Here are 10 crystals of space group Cmmm. The columns show minimum direct gap, volume per atom and density. These are calculated values. The method is PBEsol, and the program is GPAW 26.7.0. The mean atomic mass comes straight from the chemical formula. It is not part of the calculations.

```
crystal,mean atomic mass (u),minimum direct gap (eV),volume per atom (Å³),density (g/cm³)
Cs2Ca2BrCl5,60.3,5.0,31.57,3.2
InTl2Cl3,105.0,1.3,26.27,6.6
Zr2HfPb3S9,84.7,0.8,24.54,5.7
Y2PF3,44.3,0.9,23.33,3.2
Tl6SiGeF14,72.4,3.4,16.67,7.2
Ta2O5,63.1,2.7,13.84,7.6
KAl2TlF8,37.5,5.8,13.52,4.6
Ba3Ti2SnO9,51.4,2.4,13.08,6.5
SiSn2CO8,33.8,0.3,10.97,5.1
SiGe3O8,31.2,2.2,9.09,5.7
```

The top value of the volume per atom belongs to Cs2Ca2BrCl5: 31.57 Å³. The bottom value belongs to SiGe3O8: 9.09 Å³. Compare the volume per atom with the mean atomic mass. Crystals with a larger volume per atom mostly have a higher mean atomic mass too. This is a tendency, not a rule. Not every pair fits. Cs2Ca2BrCl5 has the larger volume per atom, 31.57 Å³ compared with 24.54 Å³ for Zr2HfPb3S9. Its mean atomic mass, 60.3 u, is lower than the 84.7 u of Zr2HfPb3S9. Y2PF3 and Ta2O5 break the tendency too. Y2PF3 has the larger volume per atom, with 23.33 Å³ against 13.84 Å³. Yet its mean atomic mass is lower. It is 44.3 u, against 63.1 u for Ta2O5. Consider the crystals that contain oxygen. There are 4 of them. On average their volume per atom is 11.75 Å³, against 22.65 Å³ for the others.